Listed below are 9 crystals of space group I-4m2 with their mean nearest-neighbour distance, band gap and formation energy, as computed with AM05 in Quantum ESPRESSO 7.5. Unlike the other columns, the mean atomic mass is obtained directly from the formula and not from the calculations.

```
crystal	mean atomic mass (u)	mean nearest-neighbour distance (Å)	band gap (eV)	formation energy (eV/atom)
In3Sb2As	110.48	2.749	0.00	-0.117
In3AsP2	80.22	2.570	0.21	-0.208
In2BP3	55.56	2.307	0.22	0.060
B3PN2	15.24	1.668	1.08	-0.543
MgZn2O3	33.84	1.975	1.41	-1.761
CaZn2O3	36.47	2.029	1.50	-1.793
TaAlO4	45.32	1.941	2.33	-2.807
YTaO4	55.64	2.014	2.55	-3.159
ScTaO4	48.32	1.992	2.71	-3.147
```

The largest and smallest values of the mean nearest-neighbour distance are those of In3Sb2As (2.749 Å) and B3PN2 (1.668 Å). A higher mean atomic mass tends to accompany a larger mean nearest-neighbour distance, though not in every case. ScTaO4 and CaZn2O3 are one exception. ScTaO4 has the higher mean atomic mass of the two, 48.32 u compared with 36.47 u, while its mean nearest-neighbour distance, 1.992 Å, is smaller than that of CaZn2O3, 2.029 Å.

AM05 generally underestimates band gaps relative to experiment.